**Band gaps for a set of crystals of space group Cm that contain sulfur**

For 10 crystals of space group Cm that contain sulfur, we calculated band gaps with LDA, using PySCF. The results are given in the following table. These calculations start from structures that had previously been relaxed with PBE+D3(BJ). The mean atomic mass listed in the table is not a calculated result. It follows directly from the chemical formula.

| crystal | band gap (eV) | mean atomic mass (u) |
|---|---|---|
| MoSnS4 | 0.0 | 57.15 |
| TaMoSe2S2 | 0.0 | 83.16 |
| NbWSn2S8 | 0.0 | 64.22 |
| TaWS4 | 0.0 | 82.17 |
| In6TeSe2S3 | 0.2 | 89.22 |
| In3SbSe4S2 | 0.3 | 84.62 |
| Bi2Sb2Te3S3 | 0.4 | 114.05 |
| SnSeS | 0.5 | 76.58 |
| Sn2SeS3 | 0.8 | 68.76 |
| WMoS4 | 0.8 | 68.01 |

No clear connection between the mean atomic mass and the band gap can be seen in these data.